Elastic constant C11, elastic constant C13, maximum zone-centre phonon frequency without LO shift and shear modulus of crystals of space group P3m1

Each of the 16 crystals of space group P3m1 in the table has its elastic constant C11, elastic constant C13, maximum zone-centre phonon frequency without LO shift and shear modulus listed, as calculated with MACE-MPA-0 in MACE 0.3.16.

```
crystal,C11 (GPa),C13 (GPa),"max. phonon at Γ, no LO shift (cm⁻¹)",shear modulus (GPa)
TaCoRe,355.16,173.89,161,58.4
CaCd2SbP,73.10,24.89,194,20.5
NbRuMo,390.67,184.81,210,68.9
CoIrRu,583.74,137.14,217,167.8
Ge5Sn7,65.04,29.62,218,14.9
ZrHfTiSe6,213.05,34.25,222,39.6
Co8Ag3Ir3,356.83,92.50,232,75.3
InAuS2,57.41,14.70,271,4.2
Ga6As5P,117.21,35.81,339,34.4
FeMoBiP,186.08,66.72,346,44.0
FeNi2Ir3Si3,281.32,157.19,378,38.7
Al2GaB3As6,117.40,43.50,451,35.8
VGaGeC,123.53,56.24,516,22.6
GePbC,95.43,40.49,588,11.0
Al3In3P4N2,116.27,53.68,643,31.1
VW2Mo3C6,651.55,267.37,651,188.0
```

The highest elastic constant C11 in the table belongs to VW2Mo3C6, at 651.55 GPa. At the other end is InAuS2, with 57.41 GPa. The elastic constant C11 and the shear modulus tend to rise together: a higher elastic constant C11 usually comes with a higher shear modulus.

Compare FeNi2Ir3Si3 with FeMoBiP. With 281.32 GPa, FeNi2Ir3Si3 has a higher elastic constant C11 than FeMoBiP (186.08 GPa), and still its shear modulus of 38.7 GPa is lower than that of FeMoBiP, which is 44.0 GPa. For the 3 crystals that contain cobalt, the mean elastic constant C11 is 431.91 GPa. For all other crystals it is 191.39 GPa.